**Worked example: change in volume per atom, maximum gap near the Fermi level and distance to the site's neighbours of point defects in crystals that contain tin**

All the values in the table below come from calculations, not measurements: LDA in Quantum ESPRESSO 7.5 was used to work out the change in volume per atom, maximum gap near the Fermi level and distance to the site's neighbours of 6 point defects in crystals that contain tin.

| crystal | crystal structure | defect | change in volume (%) | max. gap near the Fermi level (eV) | mean distance to neighbours (Å) |
|---|---|---|---|---|---|
| SrSnO3 | Imma | 16.7% S | 12.23 | 1.2 | 2.461 |
| HfSn3O8 | C2/m | S-doped, cell of 24 atoms | 3.74 | 2.0 | 2.348 |
| SnO2 | rutile | 6.25% N, +3% biaxial strain in the (001) plane | 0.48 | 0.6 | 2.108 |
| SnSiO4 | Cmmm | In-doped, cell of 24 atoms | 1.18 | 2.5 | 2.080 |
| ZrSnO4 | Cmmm | Al-doped, cell of 24 atoms | -2.72 | 2.4 | 1.946 |
| Si3SnO8 | Cmmm | 12.5% N | 1.82 | 3.0 | 1.858 |

The distance to the site's neighbours and the maximum gap near the Fermi level tend to move in opposite directions in this table, although not without exception. Compare SrSnO3 with 16.7% S with SnO2 with 6.25% N. Although SrSnO3 with 16.7% S has the larger distance to the site's neighbours of the two (2.461 Å and 2.108 Å), its maximum gap near the Fermi level of 1.2 eV is larger than the 0.6 eV of SnO2 with 6.25% N. Of the crystals in the table, SrSnO3 with 16.7% S has the largest distance to the site's neighbours, at 2.461 Å, and Si3SnO8 with 12.5% N has the smallest, at 1.858 Å.